**Computed mean nearest-neighbour distance and density for crystals of space group R3m**

Table 1 lists the mean nearest-neighbour distance and density of 8 crystals of space group R3m, calculated at the PBEsol level with VASP. Unlike the other columns, the mean atomic mass is obtained from the formula rather than from the calculations.

| crystal | mean nearest-neighbour distance (Å) | mean atomic mass (u) | density (g/cm³) |
|---|---|---|---|
| SrHfPt2Bi2 | 2.770 | 179.04 | 11.80 |
| BaSrPI | 3.173 | 95.71 | 4.38 |
| In2AsN | 2.290 | 79.64 | 6.22 |
| Al2In5Sb2N5 | 2.140 | 67.26 | 6.18 |
| AlCdAuS4 | 2.433 | 66.37 | 5.29 |
| Zn2In2CdO6 | 2.045 | 51.71 | 6.36 |
| CoNiRu2Si8 | 2.345 | 45.37 | 5.49 |
| Mg3ScAlO6 | 1.967 | 21.90 | 3.15 |

The mean nearest-neighbour distance ranges from 1.967 Å for Mg3ScAlO6 to 3.173 Å for BaSrPI. There is a clear tendency for the mean nearest-neighbour distance to be larger in crystals whose mean atomic mass is higher. Exceptions do occur. In2AsN has a higher mean atomic mass than AlCdAuS4 (79.64 u against 66.37 u), yet its mean nearest-neighbour distance is smaller (2.290 Å against 2.433 Å). A further exception is Al2In5Sb2N5 compared with CoNiRu2Si8: its mean atomic mass is higher (67.26 u against 45.37 u), yet its mean nearest-neighbour distance is smaller (2.140 Å against 2.345 Å).